**A table of crystals of space group P3m1 with their band gaps**

For 8 crystals of space group P3m1, the band gaps given below were calculated with LDA using GPAW. The geometries come from an earlier relaxation with r2SCAN. Only the mean atomic mass is taken from the formula. The other values are calculated.

```
crystal     band gap (eV)  mean atomic mass (u)
Al5InN6             1.478                    28
Al5InP6             1.250                    36
Al5InAs6            0.927                    58
ZnCd3Se2S2          0.421                    78
Cd4SeS3             0.489                    78
Ga2InSbAs2          0.000                    88
TaNbC               0.000                    95
InAg3Au3Sn          0.000                   144
```

Along Al5InN6 1.478 eV, Al5InP6 1.250 eV, Al5InAs6 0.927 eV, where one element is replaced by the next in its group, the band gap drops step by step. A higher mean atomic mass tends to go with a smaller band gap in this table. Of the crystals listed, 3 contain aluminium. Their mean band gap is 1.218 eV, compared with 0.182 eV for the others. A band gap from LDA is typically smaller than the measured one.